The following table reports the minimum direct gap and electron affinity of 6 films with (111) faces that contain oxygen. All values were computed at the HSE06@PBE level with GPAW. The crystal structures had previously been relaxed with PBEsol.

\begin{tabular}{lrrrr}
\hline
crystal & crystal structure & film & minimum direct gap (eV) & electron affinity (eV) \\
\hline
Li8Ag2O5(111) & – & 13 Å, Ag at the surface & 1.31 & 4.6 \\
Na3AgO2(111) & – & 13 Å, Ag at the surface & 1.53 & 4.0 \\
Na3LiO2(111) & – & 13 Å, Li at the surface & 3.64 & 1.9 \\
Na2O(111) & antifluorite & 19.2 Å & 3.06 & 1.3 \\
KNa3O2(111) & – & 13 Å, K at the surface & 1.82 & 1.1 \\
Li2O(111) & antifluorite & 7.9 Å & 4.30 & 0.9 \\
\hline
\end{tabular}

Among the crystals considered, Li8Ag2O5(111) has the largest electron affinity (4.6 eV) and Li2O(111) the smallest (0.9 eV). Crystals with a larger electron affinity tend to have a smaller minimum direct gap. One departure from the trend involves Na3LiO2(111) and KNa3O2(111): Na3LiO2(111) has the larger electron affinity of the two (1.9 eV versus 1.1 eV) but the larger minimum direct gap (3.64 eV versus 1.82 eV).